Results for crystals that contain zirconium: maximum zone-centre phonon frequency without LO shift, elastic constant C11, bulk modulus and elastic constant C13

This table gives calculated values of the maximum zone-centre phonon frequency without LO shift, elastic constant C11, bulk modulus and elastic constant C13 for 13 crystals that contain zirconium. All values come from rigid-ion Morse calculations run in LAMMPS.

```
crystal              max. phonon at Γ, no LO shift (cm⁻¹)  C11 (GPa)  bulk modulus (GPa)  C13 (GPa)
Ba3ZrSn2O9 (P4/mmm)                                863.41     306.70                 163         93
Sr2ZrSnO6 (P4/m)                                   885.39     250.56                 156         90
ZrZnO3 (R3c)                                       865.99     308.83                 180        123
Ba3Zr2SnO9 (P-3m1)                                 896.76     296.40                 170        112
Zr4TiO10 (R-3m)                                    755.43     456.19                 285        225
Ca3ZrTi2O9 (P4/mmm)                               1117.89     349.55                 179         97
ZrTiMn2O6 (R3)                                     783.08     280.01                 139         76
ZrMn2SnO6 (R3)                                     837.43     285.76                 171        124
BaSrZr2O6 (I-42m)                                  943.06     252.71                 158         88
BaCaZr2O6 (P4/mmm)                                 923.13     397.99                 182         73
Zr2FeCuO6 (R3)                                     826.50     291.24                 150         86
ZrO2 (rutile)                                      929.10     335.44                 264        183
ZrMn2GeO6 (R3)                                     895.14     331.33                 194        136
```

Of all crystals in the table, Zr4TiO10 has the highest bulk modulus (285 GPa), and ZrTiMn2O6 has the lowest bulk modulus (139 GPa). If you compare the elastic constant C11 and the bulk modulus column, you will see that a higher elastic constant C11 mostly goes with a higher bulk modulus.

Ba3ZrSn2O9 and ZrMn2SnO6 go against this tendency. The elastic constant C11 is 306.70 GPa for Ba3ZrSn2O9 and 285.76 GPa for ZrMn2SnO6, so it is higher for Ba3ZrSn2O9, but the bulk modulus of Ba3ZrSn2O9 is lower: 163 GPa compared with 171 GPa. ZrO2 (elastic constant C11 335.44 GPa, bulk modulus 264 GPa) and ZrMn2GeO6 (elastic constant C11 331.33 GPa, bulk modulus 194 GPa) show that two crystals with nearly equal elastic constant C11 can differ clearly in bulk modulus.